The change in volume per atom and density of states near the Fermi level given here for 14 hafnium-doped crystals that contain aluminium are computed values. They come from PBEsol calculations carried out with VASP.

```
crystal,crystal structure,defect,change in volume (%),DOS within 0.4 eV of the Fermi level (states/eV per atom)
ScAl2,cubic Laves,"Hf-doped, cell of 24 atoms",-0.724,0.53
Zr4Al2CN,P-3m1,"Hf-doped, cell of 32 atoms",-0.304,0.38
ZrAlNi,P-62m,"Hf-doped, cell of 27 atoms",-0.262,0.57
TiTaAl2,Cmmm,"Hf-doped, cell of 36 atoms",0.714,0.64
Nb3Al,Pm-3n,"Hf-doped, cell of 32 atoms",0.744,1.23
TiAl6W,C2/m,"Hf-doped, cell of 48 atoms",0.752,0.31
TaAl3,I4/mmm,"Hf-doped, cell of 36 atoms",0.876,0.21
Ti3AlC,Pm-3m,"Hf-doped, cell of 40 atoms",0.987,0.64
Ti4Nb3Al9,P4/mmm,"Hf-doped, cell of 32 atoms",1.011,0.63
TiAl3,I4/mmm,"Hf-doped, cell of 36 atoms",1.035,0.43
TiNbAl5Cu,P4/mmm,"Hf-doped, cell of 32 atoms",1.048,0.71
TiTaAlC,P-3m1,"Hf-doped, cell of 32 atoms",1.176,0.32
TiAl2,I4_1/amd,"Hf-doped, cell of 24 atoms",1.490,0.44
Al5CuWMo,P4/mmm,"Hf-doped, cell of 32 atoms",1.587,0.29
```

Of all crystals listed, Hf-doped Al5CuWMo has the largest change in volume per atom (1.587 %). Hf-doped ScAl2 has the smallest change in volume per atom (-0.724 %). Knowing the density of states near the Fermi level of a crystal in this table does not help predict its change in volume per atom. 8 crystals in the table contain titanium. Their mean change in volume per atom is 1.027 %. The remaining crystals average 0.320 %.